### Point defects in crystals that contain selenium: computed substitution energy and distance to the site's neighbours

The substitution energy and distance to the site's neighbours given below were computed for 15 point defects in crystals that contain selenium at the r2SCAN+D3(BJ) level, with VASP 6.6.1 used for all runs.

| crystal | crystal structure | defect | substitution energy (eV) | mean distance to neighbours (Å) |
|---|---|---|---|---|
| Mo2Se3S | P3m1 | N-doped, cell of 24 atoms | 1.879 | 2.00 |
| GaSe | P-6m2 | Si-doped, cell of 32 atoms | 2.054 | 2.37 |
| Mo2TeSeS2 | P3m1 | P-doped, cell of 24 atoms | 1.115 | 2.44 |
| Se | P3_221 | As-doped, cell of 27 atoms | 0.321 | 2.46 |
| Mo2TeSe3 | P-6m2 | Cl-doped, cell of 36 atoms | -0.262 | 2.47 |
| ReW2MoSe8 | Pmm2 | As-doped, cell of 24 atoms | 1.155 | 2.54 |
| InSe | P6_3/mmc | Mn-doped, cell of 32 atoms | 0.489 | 2.56 |
| Pt2SnSe6 | P-3m1 | Cl-doped, cell of 36 atoms | 0.499 | 2.57 |
| PtSe2 | CdI2 type | Sn-doped, cell of 27 atoms | 0.035 | 2.67 |
| PtSnSe2S2 | P3m1 | Bi-doped, cell of 36 atoms | 1.060 | 2.72 |
| MoSe2 | P6_3/mmc | Bi-doped, cell of 24 atoms | 5.386 | 2.74 |
| MoTeSe | P-6m2 | Bi-doped, cell of 24 atoms | 1.404 | 2.87 |
| Mo2SeS3 | P-3m1 | Bi-doped, cell of 36 atoms | 2.268 | 2.89 |
| ZrHf2SeS5 | P3m1 | I-doped, cell of 36 atoms | 0.607 | 2.93 |
| HfPtSe2S2 | Pm | Sb-doped, cell of 24 atoms | 1.694 | 2.94 |

The largest distance to the site's neighbours in the table is found for Sb-doped HfPtSe2S2 (2.94 Å), and the smallest distance to the site's neighbours for N-doped Mo2Se3S (2.00 Å). No consistent tendency linking substitution energy to distance to the site's neighbours can be made out from these data.